**Log entry, crystals of space group I-4m2: band gap and effective hole mass**

What follows are 7 crystals of space group I-4m2 with their band gap and effective hole mass. Every value comes from our own TASK calculations in VASP. Before these calculations, all structures had been relaxed with r2SCAN.

```
crystal,band gap (eV),hole mass (mₑ)
NbGaO4,2.624,1.226
Al3As2P,2.403,0.333
Al3SbAs2,2.082,0.283
GaIn2As2P,1.080,0.150
AlGa4Sb5,1.003,0.113
In2BP3,0.843,0.216
GaIn2SbAs2,0.334,0.061
```

Where the effective hole mass is larger, the band gap is usually larger too. For In2BP3 and GaIn2As2P the rule breaks down. The effective hole mass is 0.216 mₑ for In2BP3 and 0.150 mₑ for GaIn2As2P, while the band gap is 0.843 eV for In2BP3 and 1.080 eV for GaIn2As2P, so the band gap of In2BP3 is smaller.